Computed shear modulus, elastic constant C13 and elastic constant C44 for a set of crystals of space group P-31m

For 9 crystals of space group P-31m, the shear modulus, elastic constant C13 and elastic constant C44 were calculated with PET-OMat-S in UPET 0.3.1. The values are given below.

| crystal | shear modulus (GPa) | C13 (GPa) | C44 (GPa) |
|---|---|---|---|
| Pd2Ir7 | 145.13 | 165.08 | 129.0 |
| CaIr2O6 | 42.06 | 59.87 | 40.8 |
| CaCo2O6 | 41.16 | 63.23 | 46.2 |
| SrPd2O6 | 32.48 | 59.65 | 35.2 |
| FeCo8Ni3 | 92.54 | 68.01 | 79.8 |
| Ti2N | 103.56 | 112.57 | 96.8 |
| CaRh2O6 | 42.03 | 55.78 | 41.4 |
| Al2MoO6 | 159.10 | 139.85 | 198.8 |
| Tl2MoO6 | 54.37 | 101.87 | 50.4 |

The shear modulus and the elastic constant C44 tend to increase together. An exception is CaIr2O6: its shear modulus is higher than that of CaCo2O6 (42.06 GPa against 41.16 GPa), yet its elastic constant C44 is lower (40.8 GPa against 46.2 GPa).